Data on point defects in crystals that contain germanium: gap between filled and empty levels and maximum atomic spin moment

The values in this table are calculated gap between filled and empty levels and maximum atomic spin moment for 13 point defects in crystals that contain germanium, obtained with PBE as implemented in VASP.

| crystal | crystal structure | defect | gap between filled and empty levels (eV) | max. spin moment of an atom (μB) |
|---|---|---|---|---|
| Si3GeSn2N8 | C2 | In-doped, cell of 28 atoms | 0.000 | 0.181 |
| GeS2 | – | Ge vacancy, sheet, cell of 35 atoms | 0.496 | 0.373 |
| Zr3Ge3N8 | R3 | C-doped, cell of 28 atoms | 0.694 | 0.400 |
| Ge3N4 | I-43d | C-doped, cell of 28 atoms | 0.832 | 0.365 |
| HfGe5N8 | Pm | C-doped, cell of 28 atoms | 0.661 | 0.392 |
| GeSnO4 | Cmmm | F interstitial, cell of 25 atoms | 1.019 | 0.585 |
| Hf2NiPtGe2 | P-4m2 | Pt-on-Hf antisite, cell of 24 atoms | 0.000 | 0.000 |
| SiGe5N8 | I-4 | 20% Ga | 0.000 | 0.116 |
| Ge2SiN4 | I-42d | In-doped, cell of 28 atoms | 0.000 | 0.080 |
| Si3Ge3N8 | C2 | N vacancy (site 3 of 4), cell of 27 atoms | 0.279 | 0.196 |
| Si2GeO6 | C2 | Ga-doped, cell of 36 atoms | 0.042 | 0.154 |
| Mg2GeSnO6 | R3 | Mg vacancy (site 1 of 2), cell of 39 atoms | 0.030 | 0.267 |
| Mg2TiGeO6 | R3 | F-doped, cell of 40 atoms | 0.035 | 0.445 |

- Where the maximum atomic spin moment is larger, the gap between filled and empty levels is mostly larger too.
- F-doped Mg2TiGeO6 departs from this pattern relative to C-doped Ge3N4. Its maximum atomic spin moment is larger, 0.445 μB against 0.365 μB, while its gap between filled and empty levels is smaller, 0.035 eV against 0.832 eV.
- The Mg vacancy in Mg2GeSnO6 and Ga-doped Si2GeO6 also break the tendency: the Mg vacancy in Mg2GeSnO6 has the larger maximum atomic spin moment (0.267 μB against 0.154 μB), yet its gap between filled and empty levels is smaller (0.030 eV against 0.042 eV).
- Splitting the table gives a mean gap between filled and empty levels of 0.064 eV for the 5 crystals that contain silicon and 0.471 eV for all others.